Maximum zone-centre phonon frequency without LO shift and minimum optical phonon frequency were calculated for 12 crystals of space group Imm2 with PET-OMat-S in UPET 0.3.1 and are collected below.

| crystal | max. phonon at Γ, no LO shift (cm⁻¹) | min. optical phonon at Γ (cm⁻¹) |
|---|---|---|
| ZnHg2SeS2 | 284.84 | 28 |
| NiPtMo | 213.64 | 130 |
| HfWN2 | 550.91 | 106 |
| TiTa2IrO8 | 739.00 | 100 |
| Cd2PbSe2S | 233.69 | 26 |
| ZrVN2 | 620.79 | 243 |
| Mg7SeS6 | 393.69 | 48 |
| AlGaInSb3 | 306.23 | 43 |
| ZrHf2Nb2N5 | 531.05 | -158 |
| TiVWN3 | 591.91 | -177 |
| YScAlN3 | 594.71 | -228 |
| BaAl2In2 | 260.38 | 38 |

Minimum optical phonon frequency versus maximum zone-centre phonon frequency without LO shift: no discernible pattern. ZrVN2 has the highest minimum optical phonon frequency in the table, 243 cm⁻¹. YScAlN3 has the lowest, -228 cm⁻¹. Convention for the table: imaginary phonon frequencies are given with a negative sign. Their presence indicates that the structure is not stable in this form.